## Maximum atomic spin moment, Fermi velocity and density of states near the Fermi level of crystals that contain cobalt

For 14 crystals that contain cobalt I calculated the maximum atomic spin moment, Fermi velocity and density of states near the Fermi level with PBE, using FLEUR MaX-R8.1. The results are in the table below. The crystal structures were relaxed with PBEsol before these calculations.

| crystal | max. spin moment of an atom (μB) | mean Fermi velocity (×10⁵ m/s) | DOS within 0.2 eV of the Fermi level (states/eV per atom) |
|---|---|---|---|
| Co2AgSn (F-43m) | 1.55 | 2.20 | 1.35 |
| Co2CuAg (P-6m2) | 1.71 | 3.30 | 0.97 |
| MnCo2Ge (Heusler) | 2.95 | 5.21 | 0.31 |
| MnInFeCo (F-43m) | 2.55 | 1.76 | 1.26 |
| Ga2FeCo (P4/mmm) | 0.49 | 2.73 | 0.73 |
| Co2NiAg (Pmm2) | 1.76 | 2.46 | 1.12 |
| Fe2CoNi (P2/m) | 2.44 | 2.69 | 0.98 |
| AlCo3 (P-6m2) | 1.67 | 3.10 | 0.75 |
| CoCuAg (P3m1) | 1.67 | 3.85 | 0.81 |
| CoNiCu (Imm2) | 1.69 | 2.38 | 1.15 |
| GaCo (R-3m) | 0.78 | 3.83 | 0.74 |
| CoRu3 (P-6m2) | 1.24 | 4.72 | 0.89 |
| CoW (WC type) | 0.48 | 3.47 | 1.01 |
| CoIr2 (Immm) | 0.79 | 4.08 | 1.11 |

Between maximum atomic spin moment and Fermi velocity there is no clear pattern in this table. For CoCuAg the maximum atomic spin moment is 1.67 μB and for CoNiCu it is 1.69 μB, nearly the same, while the Fermi velocity is 3.85 ×10⁵ m/s for CoCuAg and 2.38 ×10⁵ m/s for CoNiCu.